### Calculated band gaps of crystals of space group C2/m

The table below collects the calculated band gaps of 6 crystals of space group C2/m, obtained with LDA in ABINIT. As for the mean atomic mass, it follows from the formula and involves no calculation.

| crystal | band gap (eV) | mean atomic mass (u) |
|---|---|---|
| Li3Hg2SbO6 | 0.655 | 53.31 |
| Y6GaInN8 | 0.731 | 51.88 |
| Y6AlInN8 | 0.606 | 49.21 |
| MgP2O6 | 5.290 | 20.25 |
| Li3Zn2SbO6 | 2.754 | 30.78 |
| BaCO3 | 4.207 | 39.47 |

Where the mean atomic mass is higher, the band gap is usually smaller. For Li3Hg2SbO6, the mean atomic mass of 53.31 u exceeds the 49.21 u of Y6AlInN8, yet its band gap is larger, 0.655 eV against 0.606 eV, contrary to the trend. Of the crystals listed, MgP2O6 has the largest band gap, 5.290 eV, and Y6AlInN8 the smallest, 0.606 eV.